**Table of minimum optical phonon frequency and mean nearest-neighbour distance for crystals of space group R3m that contain phosphorus**

All values in the following table come from GFN1-xTB calculations in tblite and give the minimum optical phonon frequency and mean nearest-neighbour distance of 13 crystals of space group R3m that contain phosphorus.

```
crystal	min. optical phonon at Γ (cm⁻¹)	mean nearest-neighbour distance (Å)
B5SbAs2P2	73.02	2.0177
InB3P4	32.67	2.0308
Al2GaInBP5	43.06	2.3049
Al4SbAsP2	15.22	2.3926
Al7As5P2	33.41	2.3967
Al6GaP7	47.15	2.4049
Al3Ga2As3P2	39.20	2.4119
Al5In2P7	32.65	2.4186
Ga3SbP4	-29.42	2.4418
Ga4SbAsP4	-36.44	2.4508
Ga4SbAs2P3	-33.06	2.4650
Ga7As5P2	30.94	2.4704
In7As5P2	11.81	2.6064
```

Looking at the minimum optical phonon frequency, the values span from -36.44 cm⁻¹ for Ga4SbAsP4 to 73.02 cm⁻¹ for B5SbAs2P2. Crystals with a higher minimum optical phonon frequency mostly have a smaller mean nearest-neighbour distance, although the trend is not strict. One exception to this is Al6GaP7, which has a higher minimum optical phonon frequency than InB3P4 (47.15 cm⁻¹ against 32.67 cm⁻¹), yet its mean nearest-neighbour distance of 2.4049 Å is larger than the 2.0308 Å of InB3P4. Splitting the table helps here: the 3 crystals that contain boron reach a mean minimum optical phonon frequency of 49.58 cm⁻¹, and the remaining ones 11.15 cm⁻¹.

In the phonon table, frequencies are listed with a negative sign when they are imaginary, and any such entry means the structure is not stable in the form given here.